### Densities of states near the Fermi level for crystals of three elements

Here we look at 14 crystals of three elements. Their densities of states near the Fermi level were calculated with AM05, using VASP 6.6.1, and are collected in the table. The structures were not relaxed with the same method: that step was done earlier with LDA. Keep in mind that the mean atomic mass needs no calculation of this kind, since the formula alone fixes it.

| crystal | structure | mean atomic mass (u) | DOS within 0.2 eV of the Fermi level (states/eV per atom) |
|---|---|---|---|
| WMoN2 | Pmm2 | 77.0 | 0.50 |
| VWN2 | Pmm2 | 65.7 | 0.44 |
| Ti2CN | R-3m | 30.4 | 0.32 |
| Hg2AsI | R3m | 150.8 | 0.09 |
| TaNbN2 | P-6m2 | 75.5 | 0.08 |
| ZrTiGe2 | Amm2 | 71.1 | 0.42 |
| Zn2TeSe | R-3m | 84.3 | 0.30 |
| Cu2IN | I-4m2 | 67.0 | 0.67 |
| Ti2InAg | P4mm | 79.6 | 1.00 |
| TiSiGe | Fdd2 | 49.5 | 0.35 |
| ZrWN2 | Pmm2 | 75.8 | 0.08 |
| TaMoN2 | P-3m1 | 76.2 | 0.38 |
| CoNiGe2 | Pmc2_1 | 65.7 | 0.34 |
| ZrNbO4 | P-4m2 | 41.4 | 0.63 |

The mean atomic mass does not follow the density of states near the Fermi level in any clear way for these crystals.